Listed here are 16 point defects in crystals that contain vanadium together with their density of states near the Fermi level and maximum atomic spin moment, each obtained from a PBE calculation in Quantum ESPRESSO.

| crystal | crystal structure | defect | DOS within 0.4 eV of the Fermi level (states/eV per atom) | max. spin moment of an atom (μB) |
|---|---|---|---|---|
| Ta2NbVO8 | Cmm2 | Nb-on-Ta antisite (site 1 of 2), cell of 24 atoms | 0.44 | 1.747 |
| VNi3 | I4/mmm | Ni-on-V antisite, cell of 36 atoms | 1.01 | 0.339 |
| Sc3V3Tl2C2 | P-4m2 | 25% Au | 0.60 | 0.973 |
| VAl3 | I4/mmm | Al vacancy (site 2 of 2), cell of 35 atoms | 0.41 | 0.254 |
| VB2 | P6/mmm | Mn-doped, cell of 24 atoms | 0.44 | 1.938 |
| VSe2 | – | 12.5% Br, sheet | 0.55 | 1.038 |
| Zr2VN3 | P-3m1 | 25% Ti | 0.57 | 0.020 |
| LuVFeO4 | R3m | Fe vacancy, cell of 27 atoms | 0.60 | 3.422 |
| VPt3 | Cu3Au type | V vacancy, cell of 31 atoms | 1.04 | 1.487 |
| HfVO4 | Cmmm | Hf-on-V antisite, cell of 24 atoms | 0.34 | 1.000 |
| TiV3O8 | Cmmm | Cl-doped, cell of 24 atoms | 0.40 | 0.917 |
| VSi3C4 | P3m1 | C vacancy (site 2 of 4), cell of 31 atoms | 0.26 | 1.019 |
| V2O3 | R-3c | V interstitial, cell of 41 atoms | 0.76 | 1.146 |
| VNiSi | P-62m | 16.7% Sb | 0.94 | 0.671 |
| VTl2CS | P-6m2 | 25% Pb | 0.50 | 0.890 |
| Zr3VN4 | Pm-3m | Mo-doped, cell of 32 atoms | 0.37 | 1.695 |

The density of states near the Fermi level and the maximum atomic spin moment show no clear relation in this table. No crystal here exceeds the V vacancy in VPt3 in density of states near the Fermi level, and none falls below the C vacancy in VSi3C4, whose value of 0.26 states/eV per atom compares with 1.04 states/eV per atom for the V vacancy in VPt3.